For 18 crystals that contain strontium, we calculated the band gaps with G0W0@PBE, using VASP. The results are collected in the table. The crystal structures were relaxed beforehand with PBE, a different method from the one used for these calculations. The column with the mean atomic mass was not calculated in the simulations but taken from the formula of each crystal.

```
crystal    structure  band gap (eV)  mean atomic mass (u)
SrMgF4        P4/mmm           9.09                  31.3
SrClF         P4/nmm           8.60                  47.4
Sr2HfGeO6      Fm-3m           5.94                  52.2
SrHfO3           R3m           5.45                  62.8
SrHfO3          P4mm           5.36                  62.8
Sr2HfSnO6      Fm-3m           5.32                  56.8
SrI2        fluorite           4.97                 113.8
Sr2TiSnO6      Fm-3m           4.84                  43.8
Sr2TiSnO6       I4/m           4.62                  43.8
SrC2          I4/mmm           3.53                  37.2
SrTiO3          P4mm           3.36                  36.7
Sr2HfPbO6      Fm-3m           3.33                  65.7
BaSrSO        P4/mmm           2.93                  68.3
SrSnO2           R3m           2.69                  59.6
SrMg2N2        P-3m1           2.58                  32.8
SrHfMoO6       F-43m           2.25                  50.9
BaSrTeO       P4/mmm           2.05                  92.1
Na2SrSnO4      P-6m2           1.86                  39.5
```

If you sort the crystals by mean atomic mass, the band gap column shows no clear pattern. On average, the band gap is 3.85 eV for the 13 crystals that contain oxygen. For the remaining crystals it is 5.75 eV.